Listed here are 17 crystals that contain ruthenium, each with its Debye temperature, Poisson's ratio, longitudinal speed of sound and formation energy as calculated in SevenNet 0.13.0 at the SevenNet-l3i5 level.

| crystal | structure | elastic Debye temperature (K) | Poisson's ratio | longitudinal speed of sound (km/s) | formation energy (eV/atom) |
|---|---|---|---|---|---|
| Al2CoRu | P4/mmm | 490 | 0.315 | 6.59 | -0.6615 |
| BaCu3Ru4O12 | Im-3 | 470 | 0.350 | 6.47 | -1.0082 |
| Ca2HfRuO6 | C2/m | 459 | 0.337 | 6.43 | -2.5678 |
| Al3CoNiRu | P-3m1 | 443 | 0.344 | 6.28 | -0.6863 |
| V2MnRu | P4/mmm | 428 | 0.387 | 6.96 | -0.3359 |
| RuSi | CsCl type | 419 | 0.382 | 6.65 | -0.6391 |
| CoNiRu2 | Pmmm | 417 | 0.338 | 5.82 | 0.1629 |
| Co2NiRu2 | R3m | 395 | 0.298 | 5.13 | 0.1257 |
| CoNiRu2 | P2/m | 372 | 0.360 | 5.53 | 0.1913 |
| Ni6Ru2Si3Ge | Pm | 350 | 0.384 | 5.49 | -0.4611 |
| Co2Ni2RuSi10 | R3m | 334 | 0.422 | 6.40 | -0.4383 |
| NiRuGe2 | Pmn2_1 | 324 | 0.363 | 5.08 | -0.3172 |
| Ni2RuSi6 | I4/mmm | 318 | 0.427 | 6.35 | -0.4090 |
| Ti2CoCu2Pt2Ru | Pmmm | 299 | 0.376 | 4.79 | -0.4682 |
| RuRe5 | P-62m | 283 | 0.395 | 4.96 | -0.0500 |
| Ti2AlRu | P4/mmm | 280 | 0.422 | 5.59 | -0.5800 |
| Pt2Ru2SiGe | R3m | 275 | 0.381 | 4.70 | -0.3265 |

Crystals with a higher Debye temperature mostly have a higher longitudinal speed of sound as well, although the trend is not strict. One exception to this is Co2NiRu2, which has a higher Debye temperature than Ni2RuSi6 (395 K against 318 K), yet its longitudinal speed of sound of 5.13 km/s is lower than the 6.35 km/s of Ni2RuSi6. Of all the crystals in the table, V2MnRu has the highest longitudinal speed of sound at 6.96 km/s, while Pt2Ru2SiGe has the lowest at 4.70 km/s. If we separate out the 3 crystals that contain germanium, their mean longitudinal speed of sound is 5.09 km/s, against 6.00 km/s for the remainder of the table. It should be kept in mind that some of these crystals exist only on paper, and calculations like these cannot show whether they can be made.